Each row holds one of 8 crystals with the fcc structure. The columns give the shear modulus and elastic constant C12, calculated with MEAM in LAMMPS 22 Jul 2025.

| crystal | shear modulus (GPa) | C12 (GPa) |
|---|---|---|
| Li | 5.6 | 11.4 |
| Mg | 18.3 | 29.1 |
| Al | 29.4 | 62.0 |
| Pd | 49.8 | 176.8 |
| Cu | 51.5 | 125.2 |
| Pt | 66.2 | 254.6 |
| Co | 88.3 | 152.3 |
| Ir | 225.0 | 257.4 |

In most cases, the crystal with the higher shear modulus also has the higher elastic constant C12. Some pairs break this pattern. Cu and Pd form an exception. The shear modulus of Cu is 51.5 GPa, against 49.8 GPa for Pd. The elastic constant C12 of Cu is 125.2 GPa, which is lower than the 176.8 GPa of Pd. The highest shear modulus in the table belongs to Ir, at 225.0 GPa. The lowest belongs to Li, at 5.6 GPa.